Summary of ionisation energy, electron affinity and band gap for films with (10-10) faces

Listed here are 10 films with (10-10) faces with their ionisation energy, electron affinity and band gap, all calculated at the PBE level using Quantum ESPRESSO.

| crystal | crystal structure | film | ionisation energy (eV) | electron affinity (eV) | band gap (eV) |
|---|---|---|---|---|---|
| CdZnS2(10-10) | P6_3mc | 10.4 Å | 5.7 | 4.446 | 1.23 |
| TiSiC2(10-10) | P6_3mc | 14.0 Å | 4.8 | 4.290 | 0.51 |
| TiTl2As2S6(10-10) | P-3 | 5.7 Å | 4.9 | 3.926 | 0.95 |
| LaCl3(10-10) | P6_3/m | 13.2 Å | 7.7 | 3.890 | 3.80 |
| Zn3TeSe2(10-10) | – | 10 Å, Te at the surface | 4.9 | 3.838 | 1.09 |
| Zn3Se2S(10-10) | P6_3mc | 6.9 Å | 5.7 | 3.831 | 1.88 |
| AlN(10-10) | P6_3/mmc | 5.7 Å | 5.0 | 3.241 | 1.80 |
| K2TiF6(10-10) | P-3m1 | 15.1 Å | 7.4 | 2.661 | 4.75 |
| Li4BrCl3(10-10) | – | 14 Å, Br at the surface | 6.8 | 1.995 | 4.82 |
| C(10-10) | P6_3/mmc | 4.4 Å, H-capped | 3.6 | 1.068 | 2.57 |

The band gap generally runs against the electron affinity: where one is larger, the other is usually smaller. Not every pair fits. LaCl3(10-10) has an electron affinity of 3.890 eV and AlN(10-10) one of 3.241 eV, yet the band gap of LaCl3(10-10) (3.80 eV) is larger than that of AlN(10-10) (1.80 eV). Of the crystals listed, 3 contain sulfur. Their mean electron affinity is 4.068 eV, compared with 2.998 eV for the rest.